Using HSE03 as implemented in VASP 6.6.1, the minimum direct gaps of 6 crystals of space group I-4m2 that contain sulfur were calculated. The results are shown below. The calculations start from structures that had been relaxed beforehand with PBEsol. The mean atomic mass follows from the formula, so it is not a calculated result.

```
crystal    mean atomic mass (u)  minimum direct gap (eV)
MgHg2SeS2                    95                     0.96
Mg4CdS5                      37                     3.59
Be2CdS3                      38                     3.60
CdHg2S3                     102                     0.78
Mg2CdS3                      43                     3.35
Zn2CdS3                      57                     2.63
```

Crystals with a higher mean atomic mass mostly have a smaller minimum direct gap. Be2CdS3 goes against this trend. Its mean atomic mass is higher than that of Mg4CdS5, 38 u against 37 u. Yet its minimum direct gap is larger, 3.60 eV against 3.59 eV. At 3.60 eV, the minimum direct gap of Be2CdS3 is the largest listed here. The smallest value, 0.78 eV, is that of CdHg2S3.